Below are 10 crystals of space group P2/m with their density, lattice parameter b, volume per atom and density of states near the Fermi level, all computed with r2SCAN+D3(BJ) using the unnamed code.

```json
[
  {"crystal": "TiNb2Re", "density (g/cm³)": 10.7, "b (Å)": 4.5420, "volume per atom (Å³)": 16.3, "DOS within 0.2 eV of the Fermi level (states/eV per atom)": 1.0},
  {"crystal": "TaPtS4", "density (g/cm³)": 7.0, "b (Å)": 3.5094, "volume per atom (Å³)": 19.9, "DOS within 0.2 eV of the Fermi level (states/eV per atom)": 0.5},
  {"crystal": "NbSnS4", "density (g/cm³)": 4.3, "b (Å)": 3.5314, "volume per atom (Å³)": 21.8, "DOS within 0.2 eV of the Fermi level (states/eV per atom)": 0.4},
  {"crystal": "TaPtSe4", "density (g/cm³)": 8.4, "b (Å)": 3.6402, "volume per atom (Å³)": 22.7, "DOS within 0.2 eV of the Fermi level (states/eV per atom)": 0.5},
  {"crystal": "ScTaSb2Cl2", "density (g/cm³)": 6.2, "b (Å)": 3.1541, "volume per atom (Å³)": 24.0, "DOS within 0.2 eV of the Fermi level (states/eV per atom)": 0.4},
  {"crystal": "ScTaBi2Cl2", "density (g/cm³)": 7.9, "b (Å)": 3.2237, "volume per atom (Å³)": 25.2, "DOS within 0.2 eV of the Fermi level (states/eV per atom)": 0.4},
  {"crystal": "HfPtTe2Se2", "density (g/cm³)": 8.1, "b (Å)": 3.8423, "volume per atom (Å³)": 26.7, "DOS within 0.2 eV of the Fermi level (states/eV per atom)": 0.1},
  {"crystal": "TaPtTe4", "density (g/cm³)": 8.9, "b (Å)": 3.8782, "volume per atom (Å³)": 27.5, "DOS within 0.2 eV of the Fermi level (states/eV per atom)": 0.6},
  {"crystal": "ZrHfTe2Se2", "density (g/cm³)": 6.7, "b (Å)": 3.8739, "volume per atom (Å³)": 28.4, "DOS within 0.2 eV of the Fermi level (states/eV per atom)": 0.1},
  {"crystal": "HfPtTe4", "density (g/cm³)": 8.4, "b (Å)": 4.0055, "volume per atom (Å³)": 29.0, "DOS within 0.2 eV of the Fermi level (states/eV per atom)": 0.3}
]
```

Of all entries, TiNb2Re reaches the highest density, 10.7 g/cm³, while NbSnS4 has the lowest density, 4.3 g/cm³. Sorting by density roughly sorts by lattice parameter b as well, with larger lattice parameters b mostly among crystals of higher density. An exception: TaPtSe4 has a higher density than ZrHfTe2Se2 (8.4 g/cm³ against 6.7 g/cm³), yet its lattice parameter b is smaller (3.6402 Å against 3.8739 Å).